## Table of Young's modulus and bulk modulus for crystals that contain ruthenium

For 10 crystals that contain ruthenium we computed the Young's modulus and bulk modulus with MACE-MPA-0 in MACE 0.3.16, and the results are collected in the table.

```
crystal                Young's modulus (GPa)  bulk modulus (GPa)
Mn2PtRuSb2 (Pmn2_1)                       51                  70
Sr2NbRuO6 (P4/mbm)                       150                 143
HfRuSi (half-Heusler)                    127                 148
Co2NiRu2Si10 (Cm)                        132                 168
Mn3In2Ru3C2 (P4mm)                       222                 172
Pt3RuSi2Ge2 (Pm)                         176                 179
ZrRu2W (P4/mmm)                          180                 194
Ru2SiGe (Pmc2_1)                         272                 194
HfIrRu2O8 (Pmmm)                         187                 220
TiTa2Ru3 (P4/mmm)                        179                 221
```

The Young's modulus spans the range from 51 GPa for Mn2PtRuSb2 to 272 GPa for Ru2SiGe. Crystals with a higher Young's modulus tend to have a higher bulk modulus as well, though this is not a strict rule. The tendency does not hold for Mn3In2Ru3C2 and TiTa2Ru3. The Young's modulus of Mn3In2Ru3C2 is higher, 222 GPa compared with 179 GPa, but its bulk modulus, 172 GPa, is lower than that of TiTa2Ru3, 221 GPa.